**A data brief on crystals of three elements: Fermi velocity and maximum atomic spin moment**

Listed here are 6 crystals of three elements together with their Fermi velocity and maximum atomic spin moment. The values come from vdW-DF-cx calculations run in SIESTA. Structural relaxation was done beforehand, with PBE. The mean atomic mass in the table follows from the chemical formula alone.

```
crystal	structure	mean atomic mass (u)	mean Fermi velocity (×10⁵ m/s)	max. spin moment of an atom (μB)
AlFeCo2	Heusler	50.17	6.0	2.8
TiCrN2	P3m1	31.97	3.4	2.1
CoNiPt	Imm2	104.24	3.1	1.8
FeCuRe2	Pmm2	122.95	3.6	1.6
AlCoCu2	Cmmm	53.25	3.0	1.4
FeCoB2	Amm2	34.10	2.0	0.9
```

Crystals with a larger maximum atomic spin moment tend to have a higher Fermi velocity as well. Compare TiCrN2 with FeCuRe2: the maximum atomic spin moment is 2.1 μB for TiCrN2 and 1.6 μB for FeCuRe2, so TiCrN2 has the larger maximum atomic spin moment. Its Fermi velocity, however, is lower, 3.4 ×10⁵ m/s against 3.6 ×10⁵ m/s. The largest maximum atomic spin moment in the table belongs to AlFeCo2, at 2.8 μB, and the smallest to FeCoB2, at 0.9 μB.